Below, the table shows the band gap, surface energy, ionisation energy and electron affinity of 16 films that contain antimony, as we calculate them with LDA in Quantum ESPRESSO 7.5.

| crystal | crystal structure | film | band gap (eV) | surface energy (J/m²) | ionisation energy (eV) | electron affinity (eV) |
|---|---|---|---|---|---|---|
| B2SbAs(11-20) | R3m | 7.0 Å | 0.25 | 1.50 | 5.2 | 4.960 |
| AlSb(110) | zinc blende | 15.2 Å | 0.48 | 0.71 | 5.0 | 4.545 |
| CdSb(010) | Pbca | 8.2 Å | 0.55 | 0.46 | 4.7 | 4.124 |
| LiZnSb(11-20) | P6_3mc | 6.5 Å | 0.27 | 0.61 | 4.6 | 4.353 |
| Ga2InSbAs2(11-20) | P3m1 | 8.4 Å | 0.77 | 0.63 | 5.0 | 4.177 |
| Al5SbAs3P(11-20) | R3m | 4.0 Å | 1.77 | 0.69 | 5.8 | 3.990 |
| AlInSbN(11-20) | R3m | 3.8 Å | 1.53 | 0.38 | 5.4 | 3.902 |
| In5SbAs2P2(100) | I-4m2 | 4.3 Å | 1.03 | 0.55 | 5.0 | 3.938 |
| GaInSbAs(11-20) | P3m1 | 8.5 Å | 0.96 | 0.39 | 5.1 | 4.092 |
| Ga3SbP2(11-20) | P3m1 | 6.0 Å | 0.16 | 0.78 | 5.3 | 5.128 |
| AlInSbAs(11-20) | P3m1 | 6.4 Å | 0.38 | 0.53 | 5.2 | 4.786 |
| AlGaSbAs(11-20) | R3m | 4.1 Å | 1.41 | 0.61 | 5.4 | 3.945 |
| In3SbAsP(100) | Imm2 | 4.3 Å | 0.94 | 0.53 | 4.9 | 3.971 |
| Sb4Te3S3(010) | C2/m | 8.1 Å | 0.75 | 0.40 | 5.1 | 4.320 |
| Li3Zn2SbO6(010) | C2/m | 13.4 Å | 2.53 | 1.20 | 5.9 | 3.396 |
| GaSb(110) | zinc blende | 10.7 Å | 0.39 | 0.66 | 4.7 | 4.286 |

The electron affinity and the band gap mostly move in opposite directions: a larger electron affinity usually comes with a smaller band gap. Compared with In5SbAs2P2(100), Al5SbAs3P(11-20) goes against the trend. It has a larger electron affinity, 3.990 eV instead of 3.938 eV, and still its band gap of 1.77 eV is larger than the 1.03 eV of In5SbAs2P2(100).